# Table of minimum direct gap, formation energy and elastic constant C33 for crystals of space group I-4

Listed below are 9 crystals of space group I-4 with their minimum direct gap, formation energy and elastic constant C33. These are calculated values, obtained with PBEsol in VASP 6.6.1.

```json
[
  {"crystal": "ScSbO4", "minimum direct gap (eV)": 3.553, "formation energy (eV/atom)": -2.086, "C33 (GPa)": 20.9},
  {"crystal": "ZnIn2Te4", "minimum direct gap (eV)": 0.846, "formation energy (eV/atom)": -0.320, "C33 (GPa)": 42.8},
  {"crystal": "ZnIn2Se4", "minimum direct gap (eV)": 0.915, "formation energy (eV/atom)": -0.560, "C33 (GPa)": 50.2},
  {"crystal": "ZnIn2S4", "minimum direct gap (eV)": 1.532, "formation energy (eV/atom)": -0.639, "C33 (GPa)": 54.2},
  {"crystal": "GaPO4", "minimum direct gap (eV)": 5.054, "formation energy (eV/atom)": -2.212, "C33 (GPa)": 54.4},
  {"crystal": "Al4GaSb5", "minimum direct gap (eV)": 1.148, "formation energy (eV/atom)": -0.112, "C33 (GPa)": 80.6},
  {"crystal": "Al4InSb4P", "minimum direct gap (eV)": 1.296, "formation energy (eV/atom)": -0.171, "C33 (GPa)": 84.2},
  {"crystal": "ZrSi4C5", "minimum direct gap (eV)": 1.927, "formation energy (eV/atom)": -0.113, "C33 (GPa)": 310.4},
  {"crystal": "Si4PbC5", "minimum direct gap (eV)": 2.345, "formation energy (eV/atom)": 0.122, "C33 (GPa)": 337.4}
]
```

Crystals with a higher elastic constant C33 tend, on the whole, to have a higher formation energy as well. This does not hold for GaPO4 and ZnIn2Te4. The elastic constant C33 of GaPO4 is higher, at 54.4 GPa against 42.8 GPa, but its formation energy is lower, at -2.212 eV/atom against -0.320 eV/atom.